## Crystals that contain antimony: calculated formation energy, mean nearest-neighbour distance and maximum zone-centre phonon frequency without LO shift

For 10 crystals that contain antimony, the formation energy, mean nearest-neighbour distance and maximum zone-centre phonon frequency without LO shift given below were computed with UPET at the PET-OMat-S+D3(BJ) level.

```
crystal       structure  formation energy (eV/atom)  mean nearest-neighbour distance (Å)  max. phonon at Γ, no LO shift (cm⁻¹)
Cd2Sb2Te5         P-3m1                       −0.21                                3.005                                 163.0
LuCuSbI            P3m1                       −0.33                                2.637                                 206.6
Sb2Se3             Pnma                       −0.27                                2.692                                 214.2
GaSbTe2S            R3m                       −0.20                                2.773                                 224.2
AlGaIn3Sb5           Cm                       −0.04                                2.711                                 301.7
Sb2S2IBr         Pmn2_1                       −0.60                                2.684                                 313.7
Al3Ga5Sb6As2         Pm                       −0.12                                2.571                                 346.9
Al4Sb3P           P-43m                       −0.15                                2.509                                 370.5
Ga2AgSbS5          P3m1                       −0.47                                2.393                                 409.4
Al3SbAsP             Cm                       −0.32                                2.440                                 418.6
```

With some exceptions, the crystals with a larger mean nearest-neighbour distance show a lower maximum zone-centre phonon frequency without LO shift. One departure from the trend concerns AlGaIn3Sb5 and LuCuSbI: the mean nearest-neighbour distance of AlGaIn3Sb5 is larger (2.711 Å versus 2.637 Å), yet its maximum zone-centre phonon frequency without LO shift (301.7 cm⁻¹) is higher than that of LuCuSbI (206.6 cm⁻¹). Among the crystals considered, Cd2Sb2Te5 has the largest mean nearest-neighbour distance (3.005 Å), while Ga2AgSbS5 has the smallest (2.393 Å).

It should be borne in mind that such calculations do not indicate whether every crystal listed can be made. Some are known only on paper.